### Lattice parameter a, shear modulus and elastic constant C44 for a set of crystals of space group P3m1

The table below lists the lattice parameter a, shear modulus and elastic constant C44 of 13 crystals of space group P3m1, calculated with PET-MAD-S 1.6+D3(BJ) in UPET.

```
crystal     a (Å)  shear modulus (GPa)  C44 (GPa)
GaBPN       3.181                  113         76
ZnSiN2      3.027                  106         83
AlGaInN3    3.257                   87         70
Zn2TeS      4.035                   28         23
W2Mo2TeSe7  3.330                   27          8
TiSnS4      3.548                   24          9
ZrSn4Se2S8  3.699                   22         10
Hf2Se3S     3.716                   22          8
HfSn3SeS7   3.667                   21          8
ZnHgS2      3.950                   20         16
AlGa2InSe4  3.815                   20         10
Cd6SeS5     4.163                   14         12
Cd4Hg2TeS5  4.217                   13         11
```

On the whole, the lattice parameter a is smaller where the shear modulus is higher. Compared with HfSn3SeS7, Zn2TeS has the higher shear modulus (28 GPa against 21 GPa) and nevertheless the larger lattice parameter a (4.035 Å against 3.667 Å), contrary to the tendency. The mean lattice parameter a is 3.155 Å for the 3 crystals that contain nitrogen and 3.814 Å for those that do not.

It should be borne in mind that these calculations cannot show whether every crystal considered here can be made. Some are known only as hypothetical structures.